Crystals with the half-Heusler structure: band gap and effective hole mass

Below are the band gap and effective hole mass of 9 crystals with the half-Heusler structure. They come from PBEsol calculations in FLEUR. The crystal structures were relaxed with PBE beforehand. Mean atomic masses are taken from the formula alone.

```
crystal  band gap (eV)  hole mass (mₑ)  mean atomic mass (u)
CeSO             1.120             1.2                 62.73
ZrCoP            1.278             1.2                 60.38
ZrCoAs           1.204             1.2                 75.03
HgHF             0.618             0.8                 73.53
HfNiSi           0.704             0.7                 88.42
ZrSO             1.096             0.6                 46.43
HfPtSi           1.256             0.4                133.89
ZrPtGe           1.188             0.4                119.64
HfPtGe           1.060             0.3                148.73
```

The mean effective hole mass is 0.4 mₑ among the 3 crystals that contain platinum and 0.9 mₑ among the remaining ones. Crystals with a larger effective hole mass tend to have a lower mean atomic mass. ZrCoAs and ZrSO go against this trend. The effective hole mass of ZrCoAs is larger (1.2 mₑ against 0.6 mₑ). Yet its mean atomic mass is higher: 75.03 u against 46.43 u.

PBEsol usually underestimates band gaps compared with measurement.